### Films that contain chlorine: electron affinity and band gap

I calculated the electron affinity and band gap of 10 films that contain chlorine with PBE, running VASP, and set out the values in the table below. I did not relax the structures with the method used for the properties but beforehand, with PBEsol.

| crystal | crystal structure | film | electron affinity (eV) | band gap (eV) |
|---|---|---|---|---|
| TlBiCl4(010) | Cmmm | 20.2 Å | 4.743 | 1.766 |
| Cd2PCl(11-20) | – | 9 Å, P at the surface | 4.356 | 0.952 |
| Cd4BiPCl2(11-20) | – | 9 Å, Bi at the surface | 3.979 | 0.718 |
| CuCl(110) | zinc blende | 5.6 Å | 3.797 | 1.508 |
| AgCl(10-10) | wurtzite | 3.6 Å | 3.675 | 1.854 |
| Li4PCl(11-20) | R-3m | 4.2 Å | 2.196 | 1.643 |
| BaCl2(10-10) | P-62m | 6.9 Å | 2.194 | 5.324 |
| BaSrCl4(101) | P4/mmm | 12.3 Å | 1.871 | 5.232 |
| CsCl(110) | rock salt | 12.2 Å | 1.241 | 4.245 |
| BaHCl(100) | – | 9 Å, Ba at the surface | 1.225 | 3.587 |

A larger band gap goes, in most cases, with a smaller electron affinity. Consider BaCl2(10-10) and BaHCl(100). The band gap is 5.324 eV for BaCl2(10-10) and 3.587 eV for BaHCl(100), so BaCl2(10-10) has the larger band gap. Its electron affinity, however, is larger: 2.194 eV, as against 1.225 eV.